### Table of surface energy, work function and density of states near the Fermi level for films that contain platinum

This table contains calculated surface energy, work function and density of states near the Fermi level for 9 films that contain platinum. Method: PBE. Program: VASP.

```json
[
  {"crystal": "NiPtSn2(010)", "crystal structure": "Pnnm", "film": "3.5 Å", "surface energy (J/m²)": 0.9, "work function (eV)": 4.42, "DOS within 0.2 eV of the Fermi level (states/eV per atom)": 0.748},
  {"crystal": "Mg2PdPt(010)", "crystal structure": "C2/m", "film": "7.5 Å", "surface energy (J/m²)": 1.1, "work function (eV)": 3.71, "DOS within 0.2 eV of the Fermi level (states/eV per atom)": 0.415},
  {"crystal": "Al4CuPt(110)", "crystal structure": "Cmme", "film": "6.7 Å", "surface energy (J/m²)": 1.1, "work function (eV)": 4.43, "DOS within 0.2 eV of the Fermi level (states/eV per atom)": 0.474},
  {"crystal": "AlCuPt(010)", "crystal structure": "Ima2", "film": "6.5 Å", "surface energy (J/m²)": 1.2, "work function (eV)": 4.65, "DOS within 0.2 eV of the Fermi level (states/eV per atom)": 0.396},
  {"crystal": "NbAl3Pt2(110)", "crystal structure": "Pmc2_1", "film": "7.4 Å", "surface energy (J/m²)": 1.4, "work function (eV)": 4.52, "DOS within 0.2 eV of the Fermi level (states/eV per atom)": 0.527},
  {"crystal": "PtIrGe2(010)", "crystal structure": "Pmc2_1", "film": "18.8 Å", "surface energy (J/m²)": 1.6, "work function (eV)": 4.74, "DOS within 0.2 eV of the Fermi level (states/eV per atom)": 0.200},
  {"crystal": "Pd3Pt2(010)", "crystal structure": "Immm", "film": "7.9 Å", "surface energy (J/m²)": 1.6, "work function (eV)": 5.26, "DOS within 0.2 eV of the Fermi level (states/eV per atom)": 2.035},
  {"crystal": "NiPt(110)", "crystal structure": "P4/mmm", "film": "11.5 Å", "surface energy (J/m²)": 2.0, "work function (eV)": 5.27, "DOS within 0.2 eV of the Fermi level (states/eV per atom)": 1.508},
  {"crystal": "PtRh(11-20)", "crystal structure": "R-3m", "film": "6.9 Å", "surface energy (J/m²)": 2.1, "work function (eV)": 4.91, "DOS within 0.2 eV of the Fermi level (states/eV per atom)": 1.997}
]
```

Crystals with a larger work function tend to have a higher surface energy. The tendency does not hold in every case. Compare NiPtSn2(010) and Mg2PdPt(010): the former has the larger work function (4.42 eV against 3.71 eV), but its surface energy is lower (0.9 J/m² against 1.1 J/m²).